# Table of density of states near the Fermi level, mean nearest-neighbour distance and maximum zone-centre phonon frequency without LO shift for crystals of the CsCl type that contain indium

Values of density of states near the Fermi level, mean nearest-neighbour distance and maximum zone-centre phonon frequency without LO shift for 11 crystals of the CsCl type that contain indium follow. They were calculated with PBEsol in VASP 6.6.1. Unlike the other columns, the mean atomic mass is taken from the formula.

| crystal | DOS within 0.2 eV of the Fermi level (states/eV per atom) | mean nearest-neighbour distance (Å) | max. phonon at Γ, no LO shift (cm⁻¹) | mean atomic mass (u) |
|---|---|---|---|---|
| SrIn | 0.57 | 3.4694 | 112.7 | 101.22 |
| InPb | 0.49 | 3.3106 | 79.5 | 161.01 |
| InSn | 0.51 | 3.2374 | 89.9 | 116.76 |
| InGe | 0.49 | 3.0487 | 104.5 | 93.72 |
| AlIn | 0.45 | 3.0316 | 163.6 | 70.90 |
| HfIn | 1.26 | 3.0139 | 148.9 | 146.66 |
| LiIn | 0.29 | 2.9005 | 302.7 | 60.88 |
| InPt | 0.37 | 2.8299 | 129.1 | 154.95 |
| InCu | 0.39 | 2.7948 | 130.7 | 89.18 |
| InIr | 0.60 | 2.7827 | 163.2 | 153.52 |
| InRu | 1.11 | 2.7612 | 203.4 | 107.94 |

At 3.4694 Å, the mean nearest-neighbour distance of SrIn is the largest mean nearest-neighbour distance in the table. At 2.7612 Å, that of InRu is the smallest mean nearest-neighbour distance. On the whole, the maximum zone-centre phonon frequency without LO shift is lower where the mean nearest-neighbour distance is larger.

AlIn is an exception: its mean nearest-neighbour distance is larger than that of InPt (3.0316 Å against 2.8299 Å), yet its maximum zone-centre phonon frequency without LO shift is higher (163.6 cm⁻¹ against 129.1 cm⁻¹). With only one element changing down its group, the mean nearest-neighbour distance increases throughout: InGe 3.0487 Å, InSn 3.2374 Å, InPb 3.3106 Å.